**Table of density and mean nearest-neighbour distance for crystals that contain arsenic**

For 18 crystals that contain arsenic, the table gives the density and mean nearest-neighbour distance as calculated with PET-OMAD-S in UPET 0.3.1. Unlike the other columns, the mean atomic mass is not calculated but taken from the formula.

| crystal | structure | density (g/cm³) | mean atomic mass (u) | mean nearest-neighbour distance (Å) |
|---|---|---|---|---|
| Li6AsP | P-6m2 | 2.04 | 18.44 | 2.4799 |
| Al3BAs4 | P-4m2 | 3.98 | 48.93 | 2.3418 |
| Mg2AsBr | P-6m2 | 3.29 | 50.86 | 2.6907 |
| Al3InAs2P2 | Pmm2 | 3.71 | 50.94 | 2.4242 |
| Al2GaAs3 | Cmc2_1 | 4.22 | 58.08 | 2.4531 |
| Cu3As | Cu3Au type | 8.73 | 66.39 | 2.6134 |
| Ga4As3P | Pc | 5.04 | 66.83 | 2.4005 |
| AlIn3AsP3 | P1 | 4.54 | 67.41 | 2.4496 |
| Al2In2As3P | Fmm2 | 4.53 | 67.42 | 2.4604 |
| AlIn3As2P2 | Cm | 4.78 | 72.90 | 2.4863 |
| In2BAs3 | P3m1 | 5.55 | 77.54 | 2.3598 |
| Ga2In2As3P | P3m1 | 5.23 | 78.10 | 2.4813 |
| Ga2InAs3 | I-4m2 | 5.41 | 79.84 | 2.4922 |
| In8As3P5 | Pm | 5.10 | 81.14 | 2.5608 |
| GaInAs2 | Cm | 5.47 | 83.60 | 2.4992 |
| Ga2SbAs | Pmn2_1 | 5.48 | 84.03 | 2.4981 |
| GaIn7As8 | Pmm2 | 5.55 | 92.05 | 2.5914 |
| LaLuBiAs | R3m | 8.56 | 149.45 | 2.9777 |

A higher density mostly goes with a higher mean atomic mass in this table. Compare Cu3As with In8As3P5. The density of Cu3As is higher (8.73 g/cm³ against 5.10 g/cm³), while its mean atomic mass is lower (66.39 u against 81.14 u). Why is In8As3P5 the less dense crystal when its atoms are heavier than those of Cu3As? The volume per atom decides it. It is 26.43 Å³ for In8As3P5 and 12.62 Å³ for Cu3As, and since density is mean atomic mass over volume per atom, the larger volume wins. Of all the crystals listed, Cu3As has the highest density (8.73 g/cm³) and Li6AsP the lowest (2.04 g/cm³). With almost equal density, 8.73 g/cm³ for Cu3As and 8.56 g/cm³ for LaLuBiAs, the two crystals still differ clearly in mean atomic mass, 66.39 u against 149.45 u.